### Results for point defects in crystals that contain tin: change in volume per atom and distance to the site's neighbours

This table collects calculated values of change in volume per atom and distance to the site's neighbours for 11 point defects in crystals that contain tin. The calculations used PET-MAD-S 1.6 as implemented in UPET 0.3.1.

<table>
<tr><th>crystal</th><th>crystal structure</th><th>defect</th><th>change in volume (%)</th><th>mean distance to neighbours (Å)</th></tr>
<tr><td>Cu5AgSn2</td><td>Pmm2</td><td>In-doped, cell of 32 atoms</td><td>1.876</td><td>2.93</td></tr>
<tr><td>Sn4Se5S3</td><td>Cm</td><td>Br-doped, cell of 24 atoms</td><td>2.229</td><td>2.90</td></tr>
<tr><td>Sn2Pb3SeS4</td><td>Cm</td><td>Sb-doped, cell of 30 atoms</td><td>1.857</td><td>2.89</td></tr>
<tr><td>AuSn</td><td>NiAs type</td><td>Be-doped, cell of 32 atoms</td><td>-1.244</td><td>2.74</td></tr>
<tr><td>Cd2Sn2AsP3</td><td>C2</td><td>16.7% Se</td><td>2.660</td><td>2.74</td></tr>
<tr><td>Si2Ge3Sn5</td><td>Cm</td><td>16.7% Al</td><td>0.285</td><td>2.58</td></tr>
<tr><td>Si7Sn</td><td>P-43m</td><td>P-doped, cell of 32 atoms</td><td>-0.589</td><td>2.36</td></tr>
<tr><td>Si4Ge3Sn4C5</td><td>Pm</td><td>B-doped, cell of 32 atoms</td><td>0.991</td><td>2.15</td></tr>
<tr><td>SiSnC2</td><td>I-42d</td><td>Ga-doped, cell of 32 atoms</td><td>-1.312</td><td>2.09</td></tr>
<tr><td>SnGeSiC</td><td>R3m</td><td>Ga-doped, cell of 28 atoms</td><td>0.629</td><td>1.99</td></tr>
<tr><td>Si6SnC</td><td>P-42m</td><td>B-doped, cell of 32 atoms</td><td>-2.718</td><td>1.72</td></tr>
</table>

The distance to the site's neighbours ranges from 1.72 Å for B-doped Si6SnC to 2.93 Å for In-doped Cu5AgSn2. On the whole, the crystals with the larger distance to the site's neighbours are also those with the larger change in volume per atom. Be-doped AuSn and B-doped Si4Ge3Sn4C5 form an exception. The distance to the site's neighbours of Be-doped AuSn (2.74 Å) is larger than that of B-doped Si4Ge3Sn4C5 (2.15 Å). Even so, the change in volume per atom of Be-doped AuSn (-1.244 %) is smaller than that of B-doped Si4Ge3Sn4C5 (0.991 %). Averaged over the 4 crystals that contain carbon, the distance to the site's neighbours is 1.99 Å. For the remaining crystals the mean is 2.73 Å.